# Mean nearest-neighbour distance and surface energy, calculated for films with (100) faces

Using PET-MAD-S 1.6 in UPET, the mean nearest-neighbour distance and surface energy were calculated for 15 films with (100) faces, and the results are tabulated below.

| crystal | crystal structure | film | mean nearest-neighbour distance (Å) | surface energy (J/m²) |
|---|---|---|---|---|
| GaIn2As3(100) | I-4m2 | 4.2 Å | 2.5104 | 0.5 |
| In3Sb2As(100) | I-4m2 | 6.8 Å | 2.7329 | 0.5 |
| Ga5Sb4As(100) | I-4m2 | 6.5 Å | 2.5848 | 0.6 |
| Si2Ge2SnC(100) | Imm2 | 5.4 Å | 2.1636 | 0.8 |
| Sr2MgB2O6(100) | C2/m | 11.8 Å | 1.6563 | 1.1 |
| Au3Pd(100) | C2/m | 14.1 Å | 2.8472 | 1.1 |
| PdPtSiGe(100) | Pmn2_1 | 5.4 Å | 2.4262 | 1.4 |
| NbAs2(100) | C2/m | 16.4 Å | 2.6153 | 1.5 |
| Cu2Pt(100) | C2/m | 11.9 Å | 2.5422 | 2.0 |
| NbMo(100) | Cmmm | 9.7 Å | 2.7062 | 2.9 |
| FeNiB2(100) | Pmn2_1 | 4.6 Å | 1.9132 | 3.0 |
| VIr3(100) | I4/mmm | 7.6 Å | 2.5657 | 3.3 |
| Ti2CN(100) | Pmmn | 7.5 Å | 2.0435 | 3.6 |
| TaWMo(100) | Fmm2 | 4.8 Å | 2.6309 | 3.6 |
| Hf4TiC5(100) | C2/m | 18.6 Å | 2.2051 | 4.2 |

- The largest mean nearest-neighbour distance belongs to Au3Pd(100) and the smallest mean nearest-neighbour distance to Sr2MgB2O6(100).
- In this table the mean nearest-neighbour distance and the surface energy show no clear relation.
- Ga5Sb4As(100) (2.5848 Å) and TaWMo(100) (2.6309 Å) differ little in mean nearest-neighbour distance. Their surface energy, however, is 0.6 J/m² and 3.6 J/m² respectively.